Using PW91 in VASP, we obtained the minimum direct gap and transverse speed of sound of 10 crystals of three elements. The table shows them.

```
crystal                     minimum direct gap (eV)  transverse speed of sound (km/s)
RbCdCl3 (cubic perovskite)                    2.303                               2.0
KCdCl3 (cubic perovskite)                     2.400                               2.1
Na3AuO (Pm-3m)                                1.035                               2.1
HfPtGe (half-Heusler)                         1.055                               2.2
ZrPtGe (half-Heusler)                         1.710                               2.4
AlGa2As3 (I-4m2)                              0.628                               3.0
TiNiSn (half-Heusler)                         1.134                               3.1
TiNiGe (half-Heusler)                         1.312                               3.5
AlB2As3 (I-4m2)                               0.701                               4.1
AlB2N3 (I-4m2)                                3.622                               8.1
```

Minimum direct gap and transverse speed of sound vary without a clear pattern across the table.